Calculated mean nearest-neighbour distance, formation energy and effective electron mass of crystals that contain sulfur

The table below lists the mean nearest-neighbour distance, formation energy and effective electron mass of 11 crystals that contain sulfur, calculated with PBEsol in VASP.

| crystal | structure | mean nearest-neighbour distance (Å) | formation energy (eV/atom) | electron mass (mₑ) |
|---|---|---|---|---|
| KMnAgS2 | I-4m2 | 2.687 | -0.61 | 1.8 |
| K2Bi4S7 | C2/c | 2.654 | -0.59 | 1.0 |
| CaGa2S4 | Cccm | 2.368 | -1.15 | 0.5 |
| Li8Se3S | Pm-3m | 2.513 | -1.28 | 0.4 |
| AlGaTeSeS | Cc | 2.375 | -0.64 | 0.4 |
| Lu4SO5 | C2 | 2.197 | -3.26 | 0.4 |
| Sn4Se3S5 | R3m | 2.608 | -0.39 | 0.3 |
| ScTlAg2S4 | I-4 | 2.473 | -0.61 | 0.3 |
| Mg3Zn2CdSe3S3 | P31m | 2.411 | -1.01 | 0.1 |
| In2S3 | R-3c | 2.558 | -0.57 | 0.1 |
| Cd4S3O | P-43m | 2.344 | -0.68 | 0.1 |

At -0.39 eV/atom, the formation energy of Sn4Se3S5 is the highest listed here. The lowest value, -3.26 eV/atom, is that of Lu4SO5. Taken as a whole, the table shows a tendency for the mean nearest-neighbour distance to be larger in crystals whose formation energy is higher. Not every pair follows the pattern. For AlGaTeSeS and Li8Se3S, the formation energies are -0.64 eV/atom and -1.28 eV/atom, so AlGaTeSeS has the higher formation energy, yet the mean nearest-neighbour distances are 2.375 Å and 2.513 Å, and the mean nearest-neighbour distance of AlGaTeSeS is the smaller one.